For 12 crystals that contain gallium, we calculated the densities of states near the Fermi level with PBE+D3(BJ), using VASP 6.6.1, and the results are collected in the table below. Before these calculations, the structures had been relaxed with PBEsol. The mean atomic mass in the table is not a calculated result, but follows directly from the chemical formula.

| crystal | structure | DOS within 0.2 eV of the Fermi level (states/eV per atom) | mean atomic mass (u) |
|---|---|---|---|
| K2GaAgH6 | Fm-3m | 0.101 | 26.2 |
| Li2AlGa2As | P3m1 | 0.203 | 42.5 |
| Ga2PN | R3m | 0.077 | 46.1 |
| Sr2Al5Ga3 | P2 | 0.236 | 51.9 |
| SrGaCu2 | R-3m | 0.474 | 71.1 |
| GaIn3SbN3 | Pmm2 | 0.135 | 72.2 |
| SrGa4 | I4/mmm | 0.211 | 73.3 |
| Ga2BSb2As | Imm2 | 0.078 | 78.1 |
| Ga4Sb3As | P-43m | 0.020 | 89.9 |
| GaIn2SbAs4 | I-4 | 0.260 | 90.1 |
| Ga4In2Au3 | P-3m1 | 0.323 | 122.2 |
| GaBi | zinc blende | 0.102 | 139.4 |

Of all the entries, SrGaCu2 reaches the highest density of states near the Fermi level, 0.474 states/eV per atom, whereas Ga4Sb3As shows the lowest, 0.020 states/eV per atom. Sorting the crystals by density of states near the Fermi level brings no visible order to their mean atomic mass. Of the entries, 3 crystals contain strontium, and their mean density of states near the Fermi level is 0.307 states/eV per atom, whereas the remaining crystals average 0.144 states/eV per atom.